# Calculated band gap and mean nearest-neighbour distance of crystals of space group Amm2

This memo covers 11 crystals of space group Amm2. Their band gap and mean nearest-neighbour distance were calculated with SIESTA using vdW-DF-cx, and the results are tabulated below.

```
crystal	band gap (eV)	mean nearest-neighbour distance (Å)
Ni3Ag3Sn2	0.00	2.67
TaVS5	0.00	2.30
NbWSi4	0.00	2.63
Ni5AuSn2	0.00	2.57
ZnSnO3	0.51	1.99
ZnCd3Te2Se2	0.54	2.61
SnPbO3	0.67	2.13
ZnGeO3	1.48	1.83
AlBN2	2.20	1.55
Li4PC2N3	2.27	1.64
ZnSiO3	3.15	1.72
```

The band gap decreases steadily down the group: ZnSiO3 3.15 eV, ZnGeO3 1.48 eV, ZnSnO3 0.51 eV. Broadly, band gap and mean nearest-neighbour distance move in opposite directions: where the band gap is larger, the mean nearest-neighbour distance is usually smaller. Compare ZnCd3Te2Se2 with TaVS5: band gap 0.54 eV against 0.00 eV, mean nearest-neighbour distance 2.61 Å against 2.30 Å. Here the larger band gap comes with a larger mean nearest-neighbour distance, contrary to the tendency.